## Maximum atomic spin moment and formation energy of crystals that contain yttrium

The values below are calculated, not measured. They give the maximum atomic spin moment and formation energy of 8 crystals that contain yttrium, from PBE runs in VASP.

```json
[
  {"crystal": "Y2Co5Si4", "structure": "Cmce", "max. spin moment of an atom (μB)": 0.00, "formation energy (eV/atom)": -0.715},
  {"crystal": "Y2Ga9Co3", "structure": "Cmcm", "max. spin moment of an atom (μB)": 0.00, "formation energy (eV/atom)": -0.485},
  {"crystal": "Y3Fe4Os4C6", "structure": "Fmmm", "max. spin moment of an atom (μB)": 0.00, "formation energy (eV/atom)": 0.032},
  {"crystal": "YCoSn", "structure": "Pnma", "max. spin moment of an atom (μB)": 0.54, "formation energy (eV/atom)": -0.501},
  {"crystal": "KYMo2O6", "structure": "P-6m2", "max. spin moment of an atom (μB)": 0.79, "formation energy (eV/atom)": -1.878},
  {"crystal": "YCr4Al8", "structure": "I4/mmm", "max. spin moment of an atom (μB)": 0.92, "formation energy (eV/atom)": -0.216},
  {"crystal": "Y2MnC4", "structure": "Ibam", "max. spin moment of an atom (μB)": 0.95, "formation energy (eV/atom)": -0.275},
  {"crystal": "Y3Mn13C2", "structure": "P6/mmm", "max. spin moment of an atom (μB)": 1.79, "formation energy (eV/atom)": 0.022}
]
```

For these crystals, the formation energy and the maximum atomic spin moment do not seem to be related.